The table lists the minimum direct gaps of 7 crystals that contain hafnium, calculated with WC in GPAW 26.7.0. Before the calculations, the structures were relaxed using LDA. Unlike the other columns, the mean atomic mass comes from the formula alone.

```
crystal     structure  mean atomic mass (u)  minimum direct gap (eV)
BaCaHfTiO6        I-4                  50.0                     2.83
ZrHf2Ge3O9     P4/mmm                  54.0                     1.67
Sr3ZrHf2O9     P4/mmm                  57.0                     3.74
Ba2HfTiO6        Pmm2                  59.7                     2.55
Ba3ZrHf2O9     P4/mmm                  66.9                     3.49
HfTiPb2O6        P4mm                  73.7                     2.72
ZrHf2Pb3O9     P4/mmm                  80.9                     2.34
```

Sr3ZrHf2O9 has the largest minimum direct gap (3.74 eV), while ZrHf2Ge3O9 has the smallest minimum direct gap (1.67 eV). The mean atomic mass does not follow the minimum direct gap in any clear way here.